# Calculated distance to the site's neighbours, change in volume per atom and maximum gap near the Fermi level of point defects in crystals that contain oxygen

Using CP2K at the LDA level, we calculated the distance to the site's neighbours, change in volume per atom and maximum gap near the Fermi level of 17 point defects in crystals that contain oxygen. The results are tabulated below.

```
crystal     crystal structure                                                               defect  mean distance to neighbours (Å)  change in volume (%)  max. gap near the Fermi level (eV)
MgSiO3                   Imm2                                                             16.7% Al                            1.867                 1.590                                4.64
ZrO2                 P4_2/nmc                                            Y-doped, cell of 24 atoms                            2.254                 1.884                                4.06
Al3InO6                    R3                                           Sn-doped, cell of 40 atoms                            2.043                 3.813                                3.22
ZnAl2O4                spinel                                                               25% Si                            1.794                 2.031                                3.13
AlGaO3                     Cm                                                             16.7% Sn                            2.122                 3.951                                2.56
CaGe2O5                   P-1                                                                5% Se                            2.322                 4.906                                2.35
Si3GeO8                  Immm                                           Sb-doped, cell of 48 atoms                            2.027                 3.197                                2.31
Al2Ga2SnO8               C2/m                                                             6.25% Cl                            2.449                 7.237                                2.23
TiO2                 P4_2/mnm  Al-doped, +1.2% biaxial strain in the (001) plane, cell of 24 atoms                            1.932                -0.497                                1.82
CdGeO3                    R-3                                                             12.5% Sb                            2.360                 2.920                                1.49
ZnSnO3                    R3c                                           Ga-doped, cell of 40 atoms                            2.013                -1.286                                1.46
MgZnO2                   P3m1                                                             12.5% Ga                            1.897                 0.902                                1.40
ZnGa2O4                spinel                                           Co-doped, cell of 28 atoms                            1.909                -1.425                                1.31
PbO2                     Pa-3                                                               25% Ge                            1.915                -8.365                                1.28
Mg2Zn2CdO5                 Cm                                                                25% Y                            2.121                 4.972                                1.05
CdO               zinc blende                                                                25% Y                            2.129                 3.274                                0.87
AlInCdO4                  R3m                   6.25% Cl, +1.5% biaxial strain in the (0001) plane                            2.258                 4.225                                0.55
```

- As a rule, though not in every case, the change in volume per atom is larger where the distance to the site's neighbours is larger.
- The tendency does not hold for CdGeO3 with 12.5% Sb and Mg2Zn2CdO5 with 25% Y. The distance to the site's neighbours is 2.360 Å for CdGeO3 with 12.5% Sb and 2.121 Å for Mg2Zn2CdO5 with 25% Y, while the change in volume per atom is 2.920 % and 4.972 % respectively, so the change in volume per atom of CdGeO3 with 12.5% Sb is smaller.
- The mean change in volume per atom is 4.251 % among the 5 crystals that contain aluminium and 1.006 % among the rest.
- The change in volume per atom ranges from -8.365 % for PbO2 with 25% Ge to 7.237 % for Al2Ga2SnO8 with 6.25% Cl.